Point defects in crystals that contain yttrium and their calculated distance to the site's neighbours and substitution energy

Listed below are the distance to the site's neighbours and substitution energy of 7 point defects in crystals that contain yttrium, as calculated using SevenNet-l3i5 and the SevenNet code.

```
crystal	crystal structure	defect	mean distance to neighbours (Å)	substitution energy (eV)
LuYO3	P3m1	Ca-doped, cell of 30 atoms	2.30	3.57
YPtBi	half-Heusler	Co-doped, cell of 24 atoms	2.85	1.67
YZn	CsCl type	Li-doped, cell of 32 atoms	3.18	0.80
YSi2	I4_1/amd	Ga-doped, cell of 54 atoms	2.41	-0.36
YSe	rock salt	S-doped, cell of 32 atoms	2.75	-0.46
YSc2N3	I4/mmm	O-doped, cell of 30 atoms	2.37	-3.18
YSc4N5	R-3m	O-doped, cell of 30 atoms	2.37	-3.20
```

In the present data, the distance to the site's neighbours gives no reliable indication of the substitution energy. Of all entries, Ca-doped LuYO3 shows the highest substitution energy, 3.57 eV, and O-doped YSc4N5 the lowest, −3.20 eV.